The table below lists the bulk modulus, elastic constant C33 and Young's modulus of 10 crystals that contain zinc, calculated with MACE-MPA-0 in MACE 0.3.16.

```
crystal     structure  bulk modulus (GPa)  C33 (GPa)  Young's modulus (GPa)
ZnAg2SiSe4        I-4                  49         53                   37.3
Eu2ZnAl3         R-3m                  52        111                  105.2
GdZnTl       P6_3/mmc                  56         76                   94.5
Zn5TeSeS3         R3m                  57        114                   63.8
ZnGeP2          P-4m2                  70        103                   83.3
Sc6ZnInC2      P4/mmm                  95        188                  172.3
Zn3HgO4          P3m1                 108        194                   60.5
LiZn3SbO6        R-3c                 130        184                  132.1
ZnSiN2            R3m                 163        368                  221.0
Zn2AlGa3O8       R-3m                 170        304                  200.7
```

- At the two ends of the Young's modulus range stand ZnSiN2, at the top with 221.0 GPa, and ZnAg2SiSe4, at the bottom with 37.3 GPa.
- Sorting the table by Young's modulus shows the bulk modulus mostly increasing along with it.
- The rule does not hold for every pair. Although Eu2ZnAl3 has the higher Young's modulus (105.2 GPa, compared with 60.5 GPa for Zn3HgO4), its bulk modulus of 52 GPa is lower than the 108 GPa of Zn3HgO4.